Crystals of three elements: elastic constant C12, effective electron mass and Debye temperature

The table lists the elastic constant C12, effective electron mass and Debye temperature of 11 crystals of three elements. All values were calculated with r2SCAN+D3(BJ) in the unnamed code.

```
crystal   structure  C12 (GPa)  electron mass (mₑ)  elastic Debye temperature (K)
La2ReO5        P4/n     118.15                1.17                          375.9
ScInN2         R-3m     117.12                0.73                          623.8
SrCa2F6      I4/mmm      68.51                0.60                          457.6
Na6CdI8       Fm-3m       7.35                0.44                          158.7
Na6CdBr8      Fm-3m       9.08                0.43                          205.8
Sr6GaN5    P6_3/mcm      50.93                0.33                          325.6
BeSnP2        I-42d      55.74                0.33                          456.6
Al2AsP          R3m      53.27                0.32                          471.1
ScGaN2         P3m1     124.35                0.23                          523.5
CdSnP2        I-42d      53.54                0.08                          290.1
In2AsP          R3m      43.95                0.04                          273.6
```

By elastic constant C12, ScGaN2 comes out on top with 124.35 GPa and Na6CdI8 at the bottom with 7.35 GPa. Crystals with a higher Debye temperature tend to have a higher elastic constant C12 as well. Al2AsP and La2ReO5 are an exception. Al2AsP has a higher Debye temperature than La2ReO5 (471.1 K and 375.9 K), but a lower elastic constant C12 (53.27 GPa and 118.15 GPa). The mean elastic constant C12 is 23.32 GPa among the 3 crystals that contain cadmium and 79.00 GPa among the others.